## Computed effective electron mass, density and volume per atom for a set of crystals that contain oxygen

For 10 crystals that contain oxygen, the effective electron mass, density and volume per atom were calculated with PBEsol using the unnamed code, and the results are given below.

| crystal | structure | electron mass (mₑ) | density (g/cm³) | volume per atom (Å³) |
|---|---|---|---|---|
| HfO2 | Pca2_1 | 1.91 | 10.57 | 11.0 |
| Bi2SeO2 | I4/mmm | 0.16 | 9.64 | 18.2 |
| BaSrHf2O6 | R3m | 0.47 | 7.97 | 14.1 |
| BaSnO3 | cubic perovskite | 0.16 | 7.21 | 14.0 |
| NiO | R-3m | 0.90 | 7.10 | 8.7 |
| TaNbH2O6 | R3 | 0.62 | 6.93 | 8.9 |
| SnO2 | rutile | 0.18 | 6.85 | 12.2 |
| Ba2ZrSnO6 | P4/mmm | 0.40 | 6.75 | 14.3 |
| Sc2ZrPbO6 | R32 | 0.75 | 6.37 | 12.6 |
| Ca2Zr2S3O3 | Fmm2 | 0.45 | 3.83 | 17.7 |

Crystals with a larger effective electron mass tend to have a smaller volume per atom. An exception to this tendency is BaSrHf2O6: its effective electron mass is larger than that of SnO2 (0.47 mₑ against 0.18 mₑ), yet its volume per atom is larger (14.1 Å³ against 12.2 Å³). A further exception is found for Ca2Zr2S3O3 and BaSnO3: the effective electron mass of Ca2Zr2S3O3 is larger (0.45 mₑ against 0.16 mₑ), yet its volume per atom is larger (17.7 Å³ against 14.0 Å³). The 3 crystals that contain tin have a mean effective electron mass of 0.25 mₑ, the remaining ones a mean of 0.75 mₑ.